# Computed band gaps for crystals that contain oxygen

The table that follows gathers 11 crystals that contain oxygen together with their band gaps. The values are not measured but calculated, with LDA as implemented in GPAW. The geometries come from an earlier relaxation with PBE+D3(BJ). The mean atomic mass in the table is not a result of the calculations. It follows directly from the chemical formula.

| crystal | mean atomic mass (u) | band gap (eV) |
|---|---|---|
| Au2Hg2O5 (P-3m1) | 97.2 | 0.0 |
| HfSO (P-4m2) | 75.5 | 1.6 |
| SbBrO (P4/nmm) | 72.6 | 1.5 |
| GaAgSeO (R3m) | 68.1 | 0.0 |
| P2Te2O (P4/nmm) | 66.6 | 0.0 |
| AlAuO2 (P4/mmm) | 64.0 | 0.0 |
| KYScTaO6 (P4mm) | 45.0 | 2.0 |
| ZnO (rock salt) | 40.7 | 0.8 |
| NbAsO4 (Pmn2_1) | 38.6 | 2.5 |
| CuScO2 (P4/mmm) | 35.1 | 0.0 |
| P2TeO8 (C2/m) | 28.9 | 0.9 |

The mean atomic mass gives little indication of the band gap here. The two do not appear to be related in any clear way. I note that LDA tends to give band gaps below the measured values.